Crystals of space group R-3m: calculated density of states near the Fermi level, maximum atomic spin moment and degree of spin polarisation near the Fermi level

For 8 crystals of space group R-3m, density of states near the Fermi level, maximum atomic spin moment and degree of spin polarisation near the Fermi level were computed using LDA (VWN) in FLEUR MaX-R8.1, and the results are collected below. Structures used here were first relaxed at the PBE level.

```json
[
  {"crystal": "MnPd", "DOS within 0.2 eV of the Fermi level (states/eV per atom)": 0.8, "max. spin moment of an atom (μB)": 3.8, "degree of spin polarisation (%)": 52},
  {"crystal": "Y2Al3Fe", "DOS within 0.2 eV of the Fermi level (states/eV per atom)": 0.9, "max. spin moment of an atom (μB)": 2.0, "degree of spin polarisation (%)": 26},
  {"crystal": "AlCo", "DOS within 0.2 eV of the Fermi level (states/eV per atom)": 0.9, "max. spin moment of an atom (μB)": 1.3, "degree of spin polarisation (%)": 40},
  {"crystal": "Sc2Al3Fe", "DOS within 0.2 eV of the Fermi level (states/eV per atom)": 1.0, "max. spin moment of an atom (μB)": 1.6, "degree of spin polarisation (%)": 16},
  {"crystal": "La2Al3Fe", "DOS within 0.2 eV of the Fermi level (states/eV per atom)": 1.0, "max. spin moment of an atom (μB)": 2.3, "degree of spin polarisation (%)": 35},
  {"crystal": "CoPd", "DOS within 0.2 eV of the Fermi level (states/eV per atom)": 1.2, "max. spin moment of an atom (μB)": 1.9, "degree of spin polarisation (%)": 75},
  {"crystal": "CoRh", "DOS within 0.2 eV of the Fermi level (states/eV per atom)": 1.6, "max. spin moment of an atom (μB)": 1.8, "degree of spin polarisation (%)": 20},
  {"crystal": "NdY", "DOS within 0.2 eV of the Fermi level (states/eV per atom)": 7.0, "max. spin moment of an atom (μB)": 3.5, "degree of spin polarisation (%)": 80}
]
```

Of all entries, NdY has the highest density of states near the Fermi level (7.0 states/eV per atom) and MnPd the lowest (0.8 states/eV per atom). No clear relation between density of states near the Fermi level and degree of spin polarisation near the Fermi level shows up in this table. Going down the group, with one element exchanged at each step, the density of states near the Fermi level does not move in one direction: Sc2Al3Fe 1.0 states/eV per atom, Y2Al3Fe 0.9 states/eV per atom, La2Al3Fe 1.0 states/eV per atom.